The table holds calculated formation energy and density for 8 crystals of space group Cm that contain selenium. The method was PBE+D3(BJ), and the program was GPAW.

| crystal | formation energy (eV/atom) | density (g/cm³) |
|---|---|---|
| W2Se3S | −0.6601 | 9.17 |
| VPtTe2Se2 | −0.4165 | 8.38 |
| Pt2SnSe5S | −0.3974 | 8.12 |
| TaSbSe4 | −0.3846 | 7.11 |
| HfSn2Se4S2 | −0.7170 | 6.02 |
| Zr2TeSe3 | −1.2315 | 5.97 |
| In6Te4Se3S2 | −0.4064 | 5.72 |
| Sn4Se5S3 | −0.4324 | 5.49 |

Is the density related to the formation energy here? The table shows no clear link. The formation energy ranges from −1.2315 eV/atom for Zr2TeSe3 to −0.3846 eV/atom for TaSbSe4.